The following entries cover 13 crystals of four elements. Their density, Poisson's ratio, longitudinal speed of sound and transverse speed of sound are calculated values, obtained with PET-OMAD-S in UPET.

| crystal | density (g/cm³) | Poisson's ratio | longitudinal speed of sound (km/s) | transverse speed of sound (km/s) |
|---|---|---|---|---|
| Y2ScAlN4 (R-3m) | 5.30 | 0.256 | 7.85 | 4.49 |
| ZrNb2MoN4 (P-6m2) | 8.44 | 0.279 | 7.59 | 4.20 |
| ZrTiV2Si4 (Pm) | 5.09 | 0.241 | 7.51 | 4.39 |
| ZrMoSi2Ge2 (Amm2) | 6.98 | 0.252 | 6.14 | 3.54 |
| ZrHf2Si3N8 (P1) | 6.59 | 0.295 | 6.09 | 3.28 |
| GaBSbP (R3m) | 5.13 | 0.243 | 5.55 | 3.24 |
| Lu2VAsO8 (I-4m2) | 6.44 | 0.291 | 5.29 | 2.87 |
| Mg2SiGeSe6 (R3) | 4.78 | 0.298 | 4.55 | 2.44 |
| LaLu2ScS6 (Pmn2_1) | 5.44 | 0.316 | 4.17 | 2.16 |
| La6AlInN2 (Fm-3m) | 6.35 | 0.297 | 4.08 | 2.19 |
| K2Mg2SbP (Imma) | 2.75 | 0.226 | 4.08 | 2.43 |
| In3BiTe4Se2 (Imm2) | 7.15 | 0.371 | 3.01 | 1.36 |
| Hg4TeSe2S (Cm) | 7.95 | 0.378 | 2.86 | 1.26 |

As a rule, though not without exceptions, the crystals whose Poisson's ratio is higher have the lower transverse speed of sound. Compared with K2Mg2SbP, ZrNb2MoN4 has the higher Poisson's ratio (0.279 against 0.226) and yet the higher transverse speed of sound (4.20 km/s against 2.43 km/s).

The 3 crystals that contain selenium have a mean Poisson's ratio of 0.349, against 0.270 for the others. At one end of the range stands Hg4TeSe2S, with a Poisson's ratio of 0.378. At the other stands K2Mg2SbP, with 0.226. Whether every one of these crystals can actually be made is not shown by such calculations. Some are known only on paper.